# Overview of volume per atom and density in crystals of space group P-3m1 that contain oxygen

This table collects calculated volume per atom and density for 11 crystals of space group P-3m1 that contain oxygen. The calculations used PET-OMat-S and were carried out in UPET. The mean atomic mass is not a calculated result but follows directly from the formula.

| crystal | volume per atom (Å³) | density (g/cm³) | mean atomic mass (u) |
|---|---|---|---|
| K3NaCr2O8 | 16.70 | 2.64 | 26.6 |
| K3Cr2AgO8 | 16.74 | 3.24 | 32.7 |
| Cr2MoO9 | 13.08 | 3.64 | 28.7 |
| CsInMo2O8 | 21.46 | 3.66 | 47.3 |
| Na2NiGeO4 | 13.43 | 3.73 | 30.2 |
| ScAl2FeO6 | 10.34 | 4.03 | 25.1 |
| Na2PdGeO4 | 14.51 | 4.14 | 36.1 |
| Na2PtGeO4 | 14.90 | 5.26 | 47.2 |
| ScAl2BiO6 | 11.82 | 5.68 | 40.4 |
| Zn2NiO3 | 9.92 | 6.62 | 39.6 |
| NaLiTa2O4 | 10.42 | 9.08 | 57.0 |

CsInMo2O8 shows the largest volume per atom in the table (21.46 Å³). The smallest volume per atom belongs to Zn2NiO3 (9.92 Å³). Crystals with a larger volume per atom tend to have a lower density, though not without exception. One exception is Na2PtGeO4 compared with Cr2MoO9. Its volume per atom of 14.90 Å³ exceeds the 13.08 Å³ of Cr2MoO9, while its density of 5.26 g/cm³ is higher than the 3.64 g/cm³ of Cr2MoO9. Na2PtGeO4 has the larger volume per atom of the two and is still denser than Cr2MoO9. Its atoms are heavier on average (47.2 u against 28.7 u), and this accounts for the difference. For Na2NiGeO4 13.43 Å³, Na2PdGeO4 14.51 Å³, Na2PtGeO4 14.90 Å³, where only one element changes down a group, each step gives a larger value of volume per atom.